# Table of maximum shift of a host atom, outward shift of the neighbours and defect formation energy for point defects in crystals that contain silicon

The table lists the maximum shift of a host atom, outward shift of the neighbours and defect formation energy of 9 point defects in crystals that contain silicon. All values were calculated with MACE-MPA-0 in MACE.

| crystal | crystal structure | defect | max. shift of a host atom (Å) | mean outward shift of neighbours (Å) | defect formation energy (eV) |
|---|---|---|---|---|---|
| Si3Ge3N8 | Imm2 | Si-on-Ge antisite (4-fold site), cell of 28 atoms | 0.08 | −0.074 | −2.012 |
| Si3Sn | P-4m2 | Sn-on-Si antisite (next to 4 Si), cell of 32 atoms | 0.18 | 0.183 | −0.293 |
| CoMoSi | half-Heusler | Si-on-Mo antisite, cell of 24 atoms | 0.02 | 0.001 | −0.117 |
| Si3Ge10Sn3 | Imm2 | Ge-on-Sn antisite (next to 2 Ge and 2 Si), cell of 32 atoms | 0.13 | −0.110 | −0.096 |
| SiGe | P6_3/mmc | Ge-on-Si antisite, cell of 32 atoms | 0.05 | 0.042 | 0.009 |
| W3Si4Ge2 | Fmm2 | Si vacancy (next to 2 Ge, 3 Si and 5 W), cell of 26 atoms | 0.16 | −0.010 | 1.584 |
| SiGe3 | C2/m | Ge vacancy (site 3 of 6), cell of 31 atoms | 2.06 | −0.589 | 1.800 |
| SiC | wurtzite | C-on-Si antisite, −0.75% biaxial strain in the (0001) plane, cell of 36 atoms | 0.22 | −0.213 | 3.096 |
| Ti3Co3Si2Ge | P-62m | Si vacancy, cell of 26 atoms | 0.23 | −0.099 | 3.602 |

The Ge vacancy in SiGe3 has the largest maximum shift of a host atom in the table, 2.06 Å. The smallest maximum shift of a host atom belongs to the Si-on-Mo antisite in CoMoSi, at 0.02 Å. The defect formation energy mostly follows the maximum shift of a host atom. A larger maximum shift of a host atom usually comes with a higher defect formation energy.

Compare the Sn-on-Si antisite in Si3Sn with the Ge-on-Si antisite in SiGe. With 0.18 Å against 0.05 Å, the Sn-on-Si antisite in Si3Sn has the larger maximum shift of a host atom. Its defect formation energy, however, is lower, at −0.293 eV against 0.009 eV. Likewise, the Si-on-Ge antisite in Si3Ge3N8 has a larger maximum shift of a host atom than the Si-on-Mo antisite in CoMoSi (0.08 Å against 0.02 Å), while its defect formation energy is lower (−2.012 eV against −0.117 eV).

All defects here are neutral, and their energies refer to exchange of atoms with the pure elements.